## Computed volume per atom and density of crystals of space group P-4m2

This table holds calculated volume per atom and density for 13 crystals of space group P-4m2. The calculations used HSE06 and were run in VASP. The mean atomic mass column is derived from the formulas, not from the calculations.

```
crystal      volume per atom (Å³)  mean atomic mass (u)  density (g/cm³)
LiIn3P2Te2                 28.945                  83.6              4.8
ZrSnS4                     23.681                  56.4              4.0
ZnPbTe2                    37.449                 131.9              5.9
GaAgTe2                    30.830                 108.2              5.8
BaLiCuO2                   16.258                  48.0              4.9
B2SbP                      14.473                  43.6              5.0
MgCdSe2                    27.610                  73.7              4.4
In2BiP                     31.494                 117.4              6.2
MgCdS2                     24.030                  50.2              3.5
Ga3CuAs2Te2                25.029                  84.7              5.6
MgCdTe2                    34.479                  98.0              4.7
Si3SnO8                    19.266                  27.6              2.4
AlAgSe2                    24.726                  73.2              4.9
```

The density is highest for In2BiP (6.2 g/cm³) and lowest for Si3SnO8 (2.4 g/cm³). Where the mean atomic mass is higher, the density is mostly higher too. An exception to this is MgCdSe2. Its mean atomic mass (73.7 u) is higher than that of B2SbP (43.6 u), yet its density (4.4 g/cm³) is lower than the 5.0 g/cm³ of B2SbP. I find MgCdSe2 to be less dense than B2SbP although its atoms are heavier on average. The larger volume per atom accounts for this: 27.610 Å³ for MgCdSe2 and 14.473 Å³ for B2SbP. Along MgCdS2 3.5 g/cm³, MgCdSe2 4.4 g/cm³, MgCdTe2 4.7 g/cm³, where one element moves down its group, the density rises step by step.